**Crystals that contain magnesium: Young's modulus and elastic constant C13**

We ran PBEsol calculations in VASP for 11 crystals that contain magnesium. The table shows the resulting Young's modulus and elastic constant C13.

```
crystal     structure  Young's modulus (GPa)  C13 (GPa)
MgTlBi         P4/nmm                     28       19.1
BaMg2Sb2        P-3m1                     64       22.9
MgZnCd3Te5        R3m                     39       28.0
Mg2TeSe           R3m                     36       28.3
Na2MgF4        I4/mmm                     83       32.3
MgS          wurtzite                     48       44.3
MgHg4S5         I-4m2                     44       53.2
MgTiZnSnO6         R3                    163       88.0
MgCuO2          P-4m2                    113       92.1
MgBeO2           P3m1                    144      102.5
MgZnO2          P-4m2                    115      118.9
```

MgTlBi has the lowest elastic constant C13 of all entries. MgZnO2 has the highest elastic constant C13. Crystals with a higher Young's modulus tend to have a higher elastic constant C13 as well. The trend is not strict. For BaMg2Sb2 the Young's modulus is 64 GPa, for Mg2TeSe it is 36 GPa. So BaMg2Sb2 has the higher Young's modulus. But the elastic constant C13 of BaMg2Sb2 (22.9 GPa) is lower than that of Mg2TeSe (28.3 GPa). Of the crystals listed, 4 contain oxygen. Their elastic constant C13 averages 100.4 GPa, against 32.6 GPa for the others.